This table gives distance to the site's neighbours, change in volume per atom and substitution energy for 10 silicon-doped crystals that contain phosphorus. The values are not measured. They were calculated with PET-MAD-S 1.6+D3(BJ), using UPET.

```
crystal   crystal structure                                                                 defect  mean distance to neighbours (Å)  change in volume (%)  substitution energy (eV)
Cu3PSe4               I-42m                                             Si-doped, cell of 32 atoms                            2.286                 0.074                    -1.362
GaBP2                   R3m                                             Si-doped, cell of 28 atoms                            2.205                -1.102                    -0.118
InP             zinc blende                                             Si-doped, cell of 32 atoms                            2.294                -2.010                     0.612
GaP                    R-3m  Si-doped, +0.75% biaxial strain in the (0001) plane, cell of 28 atoms                            2.331                -0.035                     0.809
Al5As2P3              I-4m2                                             Si-doped, cell of 50 atoms                            2.368                -0.362                     0.933
AlIn3P4               P-43m                                             Si-doped, cell of 32 atoms                            2.289                -0.677                     1.300
Ga4As3P               P-43m                                             Si-doped, cell of 32 atoms                            2.368                 0.480                     1.317
Ga2AsP                   Pm                                             Si-doped, cell of 24 atoms                            2.353                -0.182                     1.331
In6As5P                C222                                             Si-doped, cell of 24 atoms                            2.554                -0.299                     1.616
In6AsP5                  Cm                                             Si-doped, cell of 24 atoms                            2.529                 0.654                     1.665
```

Crystals with a higher substitution energy mostly have a larger distance to the site's neighbours as well. This is a tendency, not a strict rule. Si-doped AlIn3P4 and Si-doped GaP do not follow this tendency. Si-doped AlIn3P4 has the higher substitution energy (1.300 eV against 0.809 eV), but its distance to the site's neighbours is smaller (2.289 Å against 2.331 Å). Of all crystals in the table, Si-doped In6AsP5 has the highest substitution energy and Si-doped Cu3PSe4 the lowest. Averaged over the 5 crystals that contain arsenic, the substitution energy is 1.372 eV. Averaged over the rest, it is 0.248 eV.